### Crystals of three elements: longitudinal speed of sound and maximum zone-centre phonon frequency without LO shift

This table lists longitudinal speed of sound and maximum zone-centre phonon frequency without LO shift for 19 crystals of three elements. All values were calculated with LDA in Quantum ESPRESSO.

```
crystal                longitudinal speed of sound (km/s)  max. phonon at Γ, no LO shift (cm⁻¹)
ZnHg2Te3 (I-4m2)                                      3.1                                 178.6
CdPb2S3 (P-3m1)                                       3.9                                 252.1
Sn3TeSe2 (P-3m1)                                      3.9                                 155.0
Mg2AgSb (Heusler)                                     4.0                                 200.8
Zn4Te3Se (P-43m)                                      4.0                                 198.9
MgPb2S3 (P-3m1)                                       4.2                                 283.2
SrMgGe (half-Heusler)                                 4.3                                 203.1
SiSe2O6 (P2_1/c)                                      4.9                                 861.7
Ca2PBr (R-3m)                                         5.0                                 274.2
ScCuSn (half-Heusler)                                 5.3                                 240.9
BaTiS3 (R3m)                                          5.4                                 351.3
NbRuSi (half-Heusler)                                 6.2                                 272.5
AlRu2Mo (Heusler)                                     6.5                                 321.6
Hf2TaC3 (P-3m1)                                       6.6                                 674.3
LiAl2Ru (Heusler)                                     6.6                                 457.5
ZrGeO4 (I-4m2)                                        7.2                                 737.0
ScInN2 (C2/m)                                         7.4                                 595.9
NbAlO4 (C2/c)                                         8.5                                 799.3
ZrCO4 (I4_1/amd)                                      8.9                                1004.9
```

The maximum zone-centre phonon frequency without LO shift ranges from 155.0 cm⁻¹ for Sn3TeSe2 to 1004.9 cm⁻¹ for ZrCO4. A higher maximum zone-centre phonon frequency without LO shift tends to go with a higher longitudinal speed of sound. SiSe2O6 and AlRu2Mo run against this tendency. The maximum zone-centre phonon frequency without LO shift of SiSe2O6 is higher, at 861.7 cm⁻¹ against 321.6 cm⁻¹. Yet its longitudinal speed of sound is lower, at 4.9 km/s against 6.5 km/s. A further case runs against the tendency. For MgPb2S3, the maximum zone-centre phonon frequency without LO shift is 283.2 cm⁻¹, and for ScCuSn it is 240.9 cm⁻¹. The longitudinal speed of sound of MgPb2S3 is lower, at 4.2 km/s compared to 5.3 km/s for ScCuSn. The mean maximum zone-centre phonon frequency without LO shift is 850.7 cm⁻¹ for the 4 crystals that contain oxygen. For the remaining crystals it is 310.7 cm⁻¹.